**Crystals that contain cadmium: mean nearest-neighbour distance, maximum zone-centre phonon frequency without LO shift and minimum optical phonon frequency**

Here we collect the mean nearest-neighbour distance, maximum zone-centre phonon frequency without LO shift and minimum optical phonon frequency of 6 crystals that contain cadmium. The values come from calculations with PET-MAD-S 1.6, run in UPET. The mean atomic mass is not a calculated result. It follows from the formula.

```
crystal     structure  mean nearest-neighbour distance (Å)  mean atomic mass (u)  max. phonon at Γ, no LO shift (cm⁻¹)  min. optical phonon at Γ (cm⁻¹)
Zn6Cd2SeS7         Cm                                 2.37                  57.5                                334.28                            39.93
CdCu2SiTe4       Aem2                                 2.57                  97.2                                330.88                            32.24
Cd3P2           P-3m1                                 2.68                  79.8                                246.67                            59.46
CdPdPtSb         P3m1                                 2.73                 133.9                                177.99                           102.34
LiCdAg2       Heusler                                 2.83                  83.8                                295.17                            89.98
CdTe           P6_3mc                                 2.84                 120.0                                156.84                            18.72
```

In this set, the mean atomic mass does not follow the minimum optical phonon frequency in any clear way. Of all crystals here, CdPdPtSb has the highest minimum optical phonon frequency, with 102.34 cm⁻¹. At the other end is CdTe, with 18.72 cm⁻¹.